### The lattice parameter b, mean nearest-neighbour distance, band gap and lattice parameter c of crystals of space group Pnnm

The table covers 8 crystals of space group Pnnm. For each one it lists the lattice parameter b, mean nearest-neighbour distance, band gap and lattice parameter c, as calculated in SIESTA 5.4.2 with PBEsol.

```
crystal  b (Å)  mean nearest-neighbour distance (Å)  band gap (eV)  c (Å)
RuSb2     6.71                                2.633            0.0  3.197
SnC       6.29                                1.880            0.0  3.561
CoTe2     6.24                                2.559            0.0  3.874
FeTe2     6.21                                2.540            0.0  3.845
OsP2      5.91                                2.279            0.8  2.918
FeSe2     5.75                                2.354            0.3  3.560
SiC       5.57                                1.753            0.2  3.081
FeS2      5.36                                2.202            0.9  3.353
```

The series FeS2 0.9 eV, FeSe2 0.3 eV, FeTe2 0.0 eV swaps one element for its heavier neighbour in the same group, and the band gap falls throughout. As a rule, the crystals with a larger band gap have a smaller lattice parameter b, though the rule is not strict. OsP2 and SiC run against this: OsP2 has the larger band gap (0.8 eV against 0.2 eV), yet its lattice parameter b is larger (5.91 Å against 5.57 Å).